**Computed maximum gap near the Fermi level and maximum atomic spin moment for gallium-doped crystals**

Calculations with LAK, run in VASP, supply the maximum gap near the Fermi level and maximum atomic spin moment of the 7 gallium-doped crystals in the table. The structures we use had previously been relaxed with a different method, r2SCAN.

| crystal | crystal structure | defect | max. gap near the Fermi level (eV) | max. spin moment of an atom (μB) |
|---|---|---|---|---|
| CaSnO3 | R-3 | Ga-doped, cell of 40 atoms | 3.98 | 0.111 |
| Mg2SiSnO6 | R3 | Ga-doped, cell of 40 atoms | 4.82 | 0.114 |
| Si3GeO8 | C2 | Ga-doped, cell of 24 atoms | 5.03 | 0.172 |
| SiGe5N8 | Pm | Ga-doped, cell of 28 atoms | 3.17 | 0.192 |
| Hf3Si3N8 | C2 | Ga-doped, cell of 28 atoms | 2.41 | 0.206 |
| SiO2 | P3_221 | Ga-doped, cell of 27 atoms | 5.82 | 0.217 |
| CaCN2 | R-3m | Ga-doped, cell of 32 atoms | 3.28 | 0.243 |

Ga-doped Hf3Si3N8 has the smallest maximum gap near the Fermi level of the set and Ga-doped SiO2 the largest, with 2.41 eV and 5.82 eV. The maximum gap near the Fermi level varies from crystal to crystal without any evident link to the maximum atomic spin moment. Of the crystals in the table, 4 contain oxygen. Their mean maximum gap near the Fermi level is 4.91 eV, against 2.95 eV for the remainder.